## Minimum direct gaps for a set of crystals of space group Imm2

This table summarizes minimum direct gaps of 10 crystals of space group Imm2, as computed at the r2SCAN level with VASP 6.6.1. Crystal structures were relaxed beforehand with LDA. Mean atomic mass is derived from composition, not from the calculations.

| crystal | minimum direct gap (eV) | mean atomic mass (u) |
|---|---|---|
| Ga2InSb3 | 0.43 | 103.3 |
| In3SbAsP | 0.35 | 95.4 |
| Sc2GeTe3Se | 0.49 | 89.2 |
| Ga2InAs3 | 0.73 | 79.8 |
| Ta3N5 | 1.77 | 76.6 |
| GaIn2AsP2 | 1.19 | 72.7 |
| Ga2InP3 | 1.94 | 57.9 |
| Ga2S3 | 2.08 | 47.1 |
| Ga3PN2 | 0.67 | 44.7 |
| YScAlN3 | 1.48 | 33.8 |

We find the smallest minimum direct gap for In3SbAsP, 0.35 eV, and the largest for Ga2S3, 2.08 eV. Crystals with a higher mean atomic mass tend to have a smaller minimum direct gap. An exception is Ta3N5, whose mean atomic mass of 76.6 u exceeds that of Ga3PN2 (44.7 u), yet whose minimum direct gap (1.77 eV) is larger than that of Ga3PN2 (0.67 eV). Minimum direct gap decreases monotonically along Ga2InP3 1.94 eV, Ga2InAs3 0.73 eV, Ga2InSb3 0.43 eV, where a single element moves down its group.